Bulk moduli of crystals of space group P2_13 from calculation

The following table gives calculated values of bulk moduli for 6 crystals of space group P2_13. The calculations were carried out in the unnamed plane-wave code at the LDA level. The mean atomic mass in the table is not a result of the calculations but follows directly from the chemical formula.

| crystal | bulk modulus (GPa) | mean atomic mass (u) |
|---|---|---|
| NiSi | 213 | 43 |
| SiRh | 259 | 65 |
| CoGe | 197 | 66 |
| AlPd | 178 | 67 |
| PdAsSe | 123 | 87 |
| MgPt | 137 | 110 |

The bulk modulus spans a range from 123 GPa for PdAsSe up to 259 GPa for SiRh. As a rule, though not without exceptions, the crystals with a higher bulk modulus are those with a lower mean atomic mass. One pair that departs from this trend is SiRh and NiSi. Although the bulk modulus of SiRh is higher (259 GPa compared with 213 GPa), its mean atomic mass of 65 u is higher than the 43 u found for NiSi.